Ionisation energy, electron affinity and minimum direct gap for a set of films with (11-20) faces

Calculations with PBEsol+D3 in GPAW were carried out for 18 films with (11-20) faces, and the resulting ionisation energy, electron affinity and minimum direct gap are collected in the table. Prior to these calculations, the geometries were relaxed using another method, PBE.

| crystal | crystal structure | film | ionisation energy (eV) | electron affinity (eV) | minimum direct gap (eV) |
|---|---|---|---|---|---|
| Ca2HN(11-20) | P-3m1 | 7.0 Å | 2.399 | 1.5 | 1.0 |
| LiO(11-20) | P6_3/mmc | 7.9 Å | 4.521 | 2.7 | 1.8 |
| Al5Ga5Sb4As6(11-20) | – | 10 Å, Sb at the surface | 4.665 | 4.3 | 0.6 |
| InCuO2(11-20) | R-3m | 10.1 Å | 4.699 | 4.5 | 0.2 |
| MgSiN2(11-20) | P3m1 | 9.3 Å | 4.768 | 3.1 | 1.7 |
| Ga2AsN(11-20) | R3m | 5.4 Å | 4.917 | 4.6 | 0.6 |
| GaInSbAs(11-20) | R3m | 4.4 Å | 4.976 | 3.6 | 1.5 |
| GaInAs2(11-20) | R3m | 6.3 Å | 5.033 | 4.6 | 0.7 |
| In2AsP(11-20) | R3m | 10.7 Å | 5.036 | 4.3 | 0.8 |
| GaAlAs2(11-20) | – | 10 Å, As at the surface | 5.185 | 4.4 | 1.0 |
| Al5Ga5As6P4(11-20) | – | 10 Å, P at the surface | 5.309 | 4.5 | 1.0 |
| AlGaInAs3(11-20) | P3m1 | 4.2 Å | 5.399 | 3.7 | 1.7 |
| Ga2PN(11-20) | P3m1 | 7.1 Å | 5.404 | 4.4 | 1.0 |
| MgZnCdTe3(11-20) | P3m1 | 6.8 Å | 5.446 | 3.6 | 1.8 |
| AlIn2AsP2(11-20) | P3m1 | 4.2 Å | 5.465 | 3.6 | 2.0 |
| Al2PN(11-20) | P3m1 | 3.5 Å | 5.613 | 3.0 | 2.7 |
| CdHgSeS(11-20) | R3m | 8.6 Å | 5.710 | 4.7 | 1.0 |
| LiAlO2(11-20) | R-3m | 12.7 Å | 5.896 | 2.3 | 3.6 |

- The smallest minimum direct gap is obtained for InCuO2(11-20) (0.2 eV) and the largest minimum direct gap for LiAlO2(11-20) (3.6 eV).
- A larger electron affinity mostly goes together with a smaller minimum direct gap in this table.
- Exceptions exist, such as MgZnCdTe3(11-20) compared with Ca2HN(11-20). The electron affinity of MgZnCdTe3(11-20) (3.6 eV) is larger than that of Ca2HN(11-20) (1.5 eV), but its minimum direct gap (1.8 eV) is larger than 1.0 eV.